Films with (11-20) faces: band gap and ionisation energy

For 10 films with (11-20) faces, the band gap and ionisation energy were calculated with revPBE using GPAW. The results are given in the table. Prior to these calculations, the crystal structures were relaxed with PBEsol.

| crystal | crystal structure | film | band gap (eV) | ionisation energy (eV) |
|---|---|---|---|---|
| MgZnHgS3(11-20) | P3m1 | 7.9 Å | 2.0 | 6.00 |
| CdZnS2(11-20) | P3m1 | 5.9 Å | 2.4 | 6.07 |
| AlGaSbP(11-20) | R3m | 4.1 Å | 1.7 | 5.32 |
| Ga2AsP(11-20) | P3m1 | 7.8 Å | 1.7 | 5.20 |
| Al2GaP3(11-20) | P3m1 | 3.9 Å | 2.2 | 5.70 |
| MgZnO2(11-20) | P3m1 | 4.9 Å | 2.3 | 5.58 |
| In2AsP(11-20) | P3m1 | 6.3 Å | 1.2 | 5.15 |
| Zn2PI(11-20) | R3m | 4.0 Å | 2.8 | 5.69 |
| ZnSnTeC(11-20) | R3m | 3.8 Å | 1.4 | 4.92 |
| BN(11-20) | wurtzite | 7.6 Å | 4.0 | 6.50 |

With 6.50 eV, the ionisation energy of BN(11-20) is the highest in the set. With 4.92 eV, that of ZnSnTeC(11-20) is the lowest. With some exceptions, the crystals with a higher ionisation energy are also those with a larger band gap. Compared with MgZnO2(11-20), MgZnHgS3(11-20) has a higher ionisation energy (6.00 eV against 5.58 eV) and nevertheless a smaller band gap (2.0 eV against 2.3 eV).